# Table of mean nearest-neighbour distance, formation energy and density for crystals of three elements

For 20 crystals of three elements, we calculated the mean nearest-neighbour distance, formation energy and density with PBE in VASP 6.6.1, and the results are listed in the table. The mean atomic mass in the table is not a calculated result. It follows directly from the chemical formula.

\begin{tabular}{lrrrr}
\hline
crystal & mean atomic mass (u) & mean nearest-neighbour distance (Å) & formation energy (eV/atom) & density (g/cm³) \\
\hline
Pb5Te3Se2 (R3m) & 157.67 & 3.01 & -0.318 & 5.99 \\
PtWSi (Amm2) & 135.67 & 2.47 & 0.018 & 15.01 \\
TiTaAg2 (P4/mmm) & 111.14 & 2.85 & 0.225 & 10.61 \\
TaNiGe (P4/nmm) & 104.09 & 2.51 & -0.092 & 10.93 \\
Mn2CdTe3 (P-6m2) & 100.85 & 2.92 & -0.173 & 6.56 \\
TiNb3Ru4 (P4/mmm) & 91.36 & 2.69 & -0.332 & 9.73 \\
Hf6TiC7 (R-3m) & 85.92 & 2.30 & -0.977 & 11.67 \\
BaNi2As2 (C2/m) & 80.91 & 2.57 & -0.658 & 6.55 \\
LiY6Al (P-6m2) & 70.92 & 3.32 & -0.002 & 4.16 \\
VGaGe2 (P3m1) & 66.48 & 2.52 & 0.266 & 5.93 \\
ZnCd3S4 (P3m1) & 66.36 & 2.49 & -0.652 & 4.48 \\
TeSeO2 (P4/mmm) & 59.64 & 2.18 & -0.115 & 4.56 \\
LuGaO3 (R-3) & 58.54 & 2.02 & -2.692 & 8.25 \\
SrCdSi3 (I4mm) & 56.86 & 2.71 & -0.085 & 4.37 \\
Zn3CdS4 (P-43m) & 54.60 & 2.39 & -0.746 & 4.21 \\
Zr4HfO10 (I4/m) & 46.89 & 2.21 & -3.406 & 7.01 \\
ZnGeN2 (Pna2\_1) & 41.51 & 1.92 & -0.191 & 5.87 \\
HfAl4C4 (P-3m1) & 37.16 & 2.04 & -0.343 & 5.22 \\
MgNiF4 (Cmmm) & 26.50 & 2.02 & -2.627 & 3.85 \\
YB5C (P4mm) & 22.14 & 1.77 & -0.187 & 3.86 \\
\hline
\end{tabular}

If we sort the table by mean nearest-neighbour distance, LiY6Al comes out on top with 3.32 Å and YB5C at the bottom with 1.77 Å. A higher mean atomic mass usually goes with a larger mean nearest-neighbour distance in this table. This is a tendency, and it has exceptions. A counterexample is PtWSi, which has a higher mean atomic mass than LiY6Al (135.67 u against 70.92 u) and still a mean nearest-neighbour distance that is smaller (2.47 Å against 3.32 Å).

Keep in mind that PBE tends to give slightly larger volumes than measured, which makes the densities slightly too low.